### Results for crystals of three elements: minimum direct gaps

The values below were calculated, not measured. They cover minimum direct gaps for 10 crystals of three elements and were obtained with HSE06@PBE in GPAW 26.7.0. The crystal structures had been relaxed with r2SCAN beforehand. The mean atomic mass needed no calculation beyond the formula.

| crystal | structure | minimum direct gap (eV) | mean atomic mass (u) |
|---|---|---|---|
| Al5BN6 | R3 | 5.87 | 19.15 |
| YAg3Br6 | Fm-3m | 2.08 | 89.19 |
| SrSn6N8 | Imm2 | 2.76 | 60.80 |
| Zr3HfS8 | P-4m2 | 1.94 | 59.05 |
| Al5GaN6 | Amm2 | 4.16 | 24.06 |
| Sr2SnO4 | I4/mmm | 4.86 | 51.14 |
| Rb2SnBr6 | Fm-3m | 2.29 | 85.45 |
| Na3ClO | Pm-3m | 3.73 | 24.08 |
| Ga5As4P | Cm | 1.49 | 67.93 |
| Ge2SnTe3 | Cm | 0.76 | 107.80 |

At the top of the range in minimum direct gap stood Al5BN6 with 5.87 eV, and at the bottom Ge2SnTe3 with 0.76 eV. A tendency showed between minimum direct gap and mean atomic mass: as one rose, the other mostly fell. Against this tendency, YAg3Br6 had a larger minimum direct gap than Ga5As4P (2.08 eV and 1.49 eV) but a higher mean atomic mass (89.19 u and 67.93 u). The tendency also failed for Rb2SnBr6 compared with Zr3HfS8: the minimum direct gap was 2.29 eV for Rb2SnBr6 and 1.94 eV for Zr3HfS8, so Rb2SnBr6 had the larger minimum direct gap, but the mean atomic mass of Rb2SnBr6 (85.45 u) was higher than that of Zr3HfS8 (59.05 u). Averaged over the 3 crystals that contain nitrogen, the minimum direct gap was 4.26 eV. For the rest it was 2.45 eV.